**Crystals that contain chlorine: linear thermal expansion coefficient at 300 K and longitudinal speed of sound**

For 14 crystals that contain chlorine, linear thermal expansion coefficient at 300 K and longitudinal speed of sound were computed at the PET-OMAD-S level with UPET, as listed below. The column of mean atomic mass was taken from the formulas, not computed.

| crystal | structure | mean atomic mass (u) | linear thermal expansion at 300 K (×10⁻⁶/K) | longitudinal speed of sound (km/s) |
|---|---|---|---|---|
| LiCl | rock salt | 21 | 46.2 | 5.48 |
| BeCl2 | P3_121 | 27 | 23.0 | 4.35 |
| Li4BrCl3 | Pm-3m | 27 | 38.7 | 4.93 |
| NaCl | rock salt | 29 | 36.9 | 4.56 |
| KNa3Cl4 | Pm-3m | 31 | 44.2 | 4.39 |
| Na4BrCl3 | Pm-3m | 35 | 40.8 | 4.18 |
| KCl | rock salt | 37 | 40.2 | 3.90 |
| RbK3Cl4 | Pm-3m | 43 | 40.3 | 3.66 |
| K4ICl3 | Pm-3m | 49 | 48.1 | 3.42 |
| Rb3KCl4 | Pm-3m | 55 | 39.2 | 3.26 |
| K2PtCl4 | P4/mmm | 59 | 43.4 | 2.70 |
| NaAg3Cl4 | Pm-3m | 61 | 23.5 | 3.56 |
| InCl | Cmcm | 75 | 43.4 | 2.67 |
| Ag2BrCl | P4/mmm | 83 | 31.4 | 3.16 |

The longitudinal speed of sound ranges from 2.67 km/s for InCl to 5.48 km/s for LiCl. A higher longitudinal speed of sound tends to go with a lower mean atomic mass in this set. The trend breaks for NaAg3Cl4 and Rb3KCl4. Although the longitudinal speed of sound of NaAg3Cl4 is higher, at 3.56 km/s against 3.26 km/s, its mean atomic mass of 61 u is higher than the 55 u of Rb3KCl4. Replacing one element by its heavier group neighbours lowers the longitudinal speed of sound each time: LiCl 5.48 km/s, NaCl 4.56 km/s, KCl 3.90 km/s.